**Band gap, mean nearest-neighbour distance and density in crystals of space group P2_1/m that contain oxygen, calculated values**

This entry gives band gap, mean nearest-neighbour distance and density for 12 crystals of space group P2_1/m that contain oxygen. The values come from PBEsol calculations in GPAW 26.7.0.

| crystal | band gap (eV) | mean nearest-neighbour distance (Å) | density (g/cm³) |
|---|---|---|---|
| LaLuO3 | 3.857 | 2.24 | 8.46 |
| PbSeO3 | 2.767 | 1.87 | 7.10 |
| CdCuO2 | 0.000 | 1.97 | 6.77 |
| Ag2CO3 | 0.444 | 1.59 | 6.19 |
| MgSn3O4 | 0.374 | 2.10 | 6.04 |
| GeSnO4 | 1.301 | 1.93 | 5.82 |
| CrCdO2 | 0.000 | 1.99 | 5.79 |
| TaVO5 | 1.534 | 1.80 | 5.74 |
| BaSeO3 | 3.749 | 1.92 | 5.11 |
| RbHO | 3.207 | 1.57 | 3.45 |
| Na3MnAsCO7 | 1.006 | 1.76 | 3.28 |
| NaHO | 2.969 | 1.42 | 2.13 |

For GeSnO4 and BaSeO3, the mean nearest-neighbour distance is close (1.93 Å, 1.92 Å). The band gap is 1.301 eV for GeSnO4 and 3.749 eV for BaSeO3. In this table, mean nearest-neighbour distance and band gap show no clear relation.